### Poisson's ratio, density and transverse speed of sound, calculated for crystals of three elements

Below are 9 crystals of three elements with their Poisson's ratio, density and transverse speed of sound. All values were calculated with PBE using GPAW.

```
crystal                Poisson's ratio  density (g/cm³)  transverse speed of sound (km/s)
CaMgSi (half-Heusler)           0.2255              2.0                              3.84
B3SbAs2 (Imm2)                  0.1496              5.5                              4.44
LiIn2Pt (Heusler)               0.3410              9.9                              1.74
NbNiSi (half-Heusler)           0.3223              6.6                              3.30
Ge3PbSe4 (Pm-3m)                0.2266              6.2                              2.44
RuMoSi (half-Heusler)           0.3399              7.6                              3.14
BaCd2As2 (P-3m1)                0.2499              6.0                              2.09
Cd2SnO4 (Pbam)                  0.3554              7.4                              2.41
VCoSi (half-Heusler)            0.2685              5.7                              4.29
```

As a tendency, a higher Poisson's ratio goes with a higher density. For VCoSi and Ge3PbSe4 the order is different: VCoSi has the higher Poisson's ratio (0.2685 versus 0.2266), while its density (5.7 g/cm³) is lower than that of Ge3PbSe4 (6.2 g/cm³). Cd2SnO4 has the highest Poisson's ratio (0.3554), while B3SbAs2 has the lowest Poisson's ratio (0.1496). A similar Poisson's ratio does not mean a similar density. For CaMgSi and Ge3PbSe4 the Poisson's ratio is 0.2255 and 0.2266, but the density is 2.0 g/cm³ and 6.2 g/cm³.